Elastic constant C11, elastic constant C44 and transverse speed of sound of crystals that contain indium

For 8 crystals that contain indium, the elastic constant C11, elastic constant C44 and transverse speed of sound were calculated at the SevenNet-0+D3(BJ) level using SevenNet. The results are collected in the following table.

| crystal | structure | C11 (GPa) | C44 (GPa) | transverse speed of sound (km/s) |
|---|---|---|---|---|
| InCdBiTe | R3m | 49.96 | 7.8 | 1.1 |
| GaInO3 | R-3 | 292.91 | 58.2 | 3.1 |
| LuGa2InO6 | P-3m1 | 249.57 | 87.8 | 3.0 |
| Y3ScAl4In4N12 | P3m1 | 267.48 | 86.7 | 3.4 |
| SrLi3InTe4 | P-43m | 40.91 | 6.9 | 1.4 |
| AlInCdO4 | R3m | 198.00 | 18.8 | 2.3 |
| In2HgS4 | I-4 | 38.82 | 20.4 | 1.6 |
| LiInO2 | P4_12_12 | 81.02 | 24.2 | 2.1 |

The elastic constant C44 and the transverse speed of sound tend to rise together: where the elastic constant C44 is higher, the transverse speed of sound is usually higher too. The trend does not hold for every pair. InCdBiTe has the higher elastic constant C44 (7.8 GPa against 6.9 GPa), yet its transverse speed of sound is lower than that of SrLi3InTe4 (1.1 km/s against 1.4 km/s).